Results: density of states near the Fermi level and maximum shift of a host atom for point defects in crystals that contain carbon

For 16 point defects in crystals that contain carbon I calculated the density of states near the Fermi level and maximum shift of a host atom with PBEsol, using VASP 6.6.1. The results are in the table.

| crystal | crystal structure | defect | DOS within 0.4 eV of the Fermi level (states/eV per atom) | max. shift of a host atom (Å) |
|---|---|---|---|---|
| W2C | P-31m | W interstitial, cell of 28 atoms | 0.457 | 1.53 |
| Ta2NbC3 | P-3m1 | C vacancy (next to 3 Nb and 3 Ta), cell of 23 atoms | 0.358 | 0.04 |
| Sc4C3N | Pm-3m | C interstitial, cell of 33 atoms | 0.498 | 0.50 |
| SiGeC | P3m1 | C-on-Ge antisite (next to 4 C), cell of 24 atoms | 0.214 | 0.39 |
| WSiC2 | P6_3mc | Si-on-C antisite (next to 1 Si and 3 W), cell of 32 atoms | 0.398 | 0.67 |
| Zr2CS | P6_3/mmc | H interstitial, cell of 33 atoms | 0.241 | 0.18 |
| TiNbCN | I-4m2 | C vacancy (next to 2 Nb and 4 Ti), cell of 31 atoms | 0.404 | 0.09 |
| Zr2AlC | P6_3/mmc | Zr-on-Al antisite, cell of 32 atoms | 0.481 | 0.09 |
| Si2GeC | R3m | C-on-Si antisite (next to 1 C), cell of 28 atoms | 0.091 | 0.33 |
| Si3GeSnC3 | P3m1 | C-on-Si antisite (site 1 of 3), cell of 32 atoms | 0.135 | 0.99 |
| HfTa2C3 | I4/mmm | Hf-on-Ta antisite, cell of 30 atoms | 0.278 | 0.04 |
| MoSi4C5 | R3m | C-on-Si antisite (site 4 of 4), cell of 40 atoms | 0.197 | 0.37 |
| Zr3HfCN3 | R3m | Zr-on-Hf antisite, cell of 32 atoms | 0.289 | 0.04 |
| TiTaC2 | R-3m | N interstitial, cell of 29 atoms | 0.268 | 0.19 |
| Zr2InC | P6_3/mmc | C interstitial, cell of 33 atoms | 0.403 | 0.19 |
| TaNbC2 | R-3m | Ta-on-Nb antisite, cell of 32 atoms | 0.333 | 0.01 |

The W interstitial in W2C has the largest maximum shift of a host atom in the table, 1.53 Å, and the Ta-on-Nb antisite in TaNbC2 has the smallest maximum shift of a host atom, 0.01 Å. I see no clear relation between maximum shift of a host atom and density of states near the Fermi level in this table. The 4 crystals that contain tantalum have a mean maximum shift of a host atom of 0.07 Å, the others one of 0.45 Å.